Here are the calculated change in volume per atom and substitution energy of 16 point defects in crystals that contain tungsten. Method: MACE-MPA-0, run in MACE 0.3.16.

\begin{tabular}{lrrrr}
\hline
crystal & crystal structure & defect & change in volume (\%) & substitution energy (eV) \\
\hline
HfW2 & cubic Laves & V-doped, cell of 24 atoms & -0.64 & 0.133 \\
TaW2Mo2N5 & P-6m2 & Nb-doped, cell of 40 atoms & 0.56 & -1.479 \\
Al4W & I4/m & Ta-doped, cell of 25 atoms & 1.21 & -0.322 \\
TiAl6W & P4/mmm & Mo-doped, cell of 32 atoms & 0.26 & -0.547 \\
W3MoSi8 & P2/m & Al-doped, cell of 24 atoms & 0.68 & 0.302 \\
W & bcc & Cd-doped, cell of 32 atoms & 0.66 & 2.377 \\
CrWMo2N4 & P-3m1 & In-doped, cell of 32 atoms & 2.58 & 2.860 \\
TiW & Cmmm & Hf-doped, cell of 32 atoms & 1.05 & 0.478 \\
NbWC & P4/nmm & Ta-doped, cell of 24 atoms & -0.13 & -0.177 \\
Ta4Ru3W & I4/mmm & Zr-doped, cell of 32 atoms & 0.63 & -0.341 \\
TiWN2 & P-6m2 & Bi-doped, cell of 36 atoms & 3.05 & 5.707 \\
WMoSi3Ge & P4mm & Nb-doped, cell of 24 atoms & 0.94 & 0.221 \\
Hf2W2C3 & R-3m & N-doped, cell of 28 atoms & -0.20 & -0.894 \\
W4Si7Ge & Amm2 & In-doped, cell of 36 atoms & 1.46 & 2.869 \\
WSi2 & I4/mmm & Ge-doped, cell of 27 atoms & 0.64 & 0.733 \\
WSiGe & I4mm & In-doped, cell of 27 atoms & 1.53 & 1.614 \\
\hline
\end{tabular}

Crystals with a higher substitution energy mostly have a larger change in volume per atom as well. Ge-doped WSi2 and Ta-doped Al4W break the trend. With 0.733 eV, the substitution energy of Ge-doped WSi2 is higher than the -0.322 eV of Ta-doped Al4W. The change in volume per atom of Ge-doped WSi2 is smaller, though: 0.64 % against 1.21 %.

The energies refer to neutral defects. Atoms added or removed come from or go to the pure elements.